The effective hole mass and band gap of crystals that contain sodium, as calculated

For 14 crystals that contain sodium, the effective hole mass and band gap were calculated with r2SCAN, using Quantum ESPRESSO, and are collected in the following table. The calculations were done on structures that had previously been relaxed with PBEsol. Unlike the other columns, the mean atomic mass follows from the formula and not from the calculations.

| crystal | structure | hole mass (mₑ) | band gap (eV) | mean atomic mass (u) |
|---|---|---|---|---|
| NaAg3I4 | P-43m | 0.611 | 2.2 | 106.8 |
| CsNaS | P4/nmm | 1.312 | 3.1 | 62.7 |
| NaIO3 | P2_13 | 3.746 | 4.2 | 39.6 |
| Na2La2Ti3O10 | I4/mmm | 1.542 | 2.6 | 36.9 |
| Na2IBrO6 | P2_1 | 2.521 | 4.3 | 34.9 |
| Na3BrO | Pm-3m | 1.632 | 2.5 | 33.0 |
| Na4IBr3O12 | R3 | 4.005 | 4.6 | 32.5 |
| NaCaP | P-62m | 0.532 | 1.7 | 31.3 |
| NaBrO3 | P2_13 | 6.346 | 4.9 | 30.2 |
| Na3ClO | Pm-3m | 1.919 | 2.7 | 24.1 |
| Na2CrO4 | Cmcm | 3.331 | 3.2 | 23.1 |
| Na4CrSO8 | Amm2 | 3.821 | 3.2 | 21.7 |
| NaO | P-62m | 2.674 | 2.4 | 19.5 |
| NaLiH2 | P4/mmm | 0.736 | 4.4 | 8.0 |

The effective hole mass is largest for NaBrO3 (6.346 mₑ) and smallest for NaCaP (0.532 mₑ). A tendency can be seen for the band gap to be larger where the effective hole mass is larger.

This does not hold for NaO and NaLiH2. The effective hole mass of NaO is larger (2.674 mₑ against 0.736 mₑ), but its band gap is smaller, at 2.4 eV against 4.4 eV. Averaged over the 10 crystals that contain oxygen, the effective hole mass comes to 3.154 mₑ. The other crystals give a mean of 0.798 mₑ.